For 6 films that contain titanium, the density of states near the Fermi level and work function come from calculations with r2SCAN+rVV10 in VASP. The table collects them. The structures used here were relaxed with LDA before these calculations were made.

| crystal | crystal structure | film | DOS within 0.2 eV of the Fermi level (states/eV per atom) | work function (eV) |
|---|---|---|---|---|
| Zr2TiB6(11-20) | – | 9 Å, Ti at the surface | 0.436 | 4.646 |
| HfTiN2(110) | P4/mmm | 8.7 Å | 0.436 | 2.160 |
| TiWC2(11-20) | R-3m | 7.6 Å | 0.460 | 4.153 |
| TiNb2Al9(100) | C2/m | 6.8 Å | 0.594 | 4.423 |
| TiTaNbMo3(010) | Cmm2 | 9.1 Å | 0.951 | 4.774 |
| Ti2Ag(001) | I4/mmm | 11.9 Å | 1.469 | 4.071 |

The density of states near the Fermi level does not follow the work function in any clear way here.